For 12 crystals of four elements, the elastic constant C13 and density given below were obtained from PET-OMAD-S calculations carried out in UPET. The mean atomic mass is included for reference. It is derived from the formula rather than from the calculations.

<table>
<tr><th>crystal</th><th>C13 (GPa)</th><th>mean atomic mass (u)</th><th>density (g/cm³)</th></tr>
<tr><td>AlGa5In2P8 (P3m1)</td><td>37.24</td><td>53.31</td><td>4.1</td></tr>
<tr><td>AlGa3SbP3 (R3m)</td><td>35.34</td><td>56.35</td><td>4.2</td></tr>
<tr><td>MgZn2Se2S (I-4m2)</td><td>49.85</td><td>57.51</td><td>4.3</td></tr>
<tr><td>Y3Sc2InP6 (P3m1)</td><td>60.87</td><td>54.77</td><td>4.4</td></tr>
<tr><td>Mg2Cd4Se5S (P3m1)</td><td>36.79</td><td>77.10</td><td>4.8</td></tr>
<tr><td>CdGeAsP (R3m)</td><td>43.46</td><td>72.73</td><td>5.0</td></tr>
<tr><td>Ba2NiPtS6 (P3m1)</td><td>15.12</td><td>72.08</td><td>5.5</td></tr>
<tr><td>In2BSb2P (I-4m2)</td><td>49.87</td><td>85.82</td><td>5.6</td></tr>
<tr><td>In3AsPN (P3m1)</td><td>47.65</td><td>77.39</td><td>5.6</td></tr>
<tr><td>ZnPbSeS (P3m1)</td><td>28.10</td><td>95.90</td><td>5.8</td></tr>
<tr><td>Sc4ZnGa2Ru (R-3m)</td><td>48.50</td><td>60.72</td><td>5.8</td></tr>
<tr><td>Cd2Hg3Se2S3 (R3m)</td><td>39.96</td><td>108.07</td><td>6.8</td></tr>
</table>

A comparison of the elastic constant C13 and mean atomic mass columns reveals no consistent trend. The 5 crystals that contain sulfur have a mean elastic constant C13 of 33.96 GPa, compared with 46.13 GPa for the others.

A similar elastic constant C13 does not imply a similar mean atomic mass: MgZn2Se2S and In2BSb2P agree closely in elastic constant C13 (49.85 GPa and 49.87 GPa), yet their mean atomic masses are 57.51 u and 85.82 u. The elastic constant C13 ranges from 15.12 GPa for Ba2NiPtS6 to 60.87 GPa for Y3Sc2InP6.

Whether each of these crystals can actually be made is not established by such calculations. Some are known only on paper.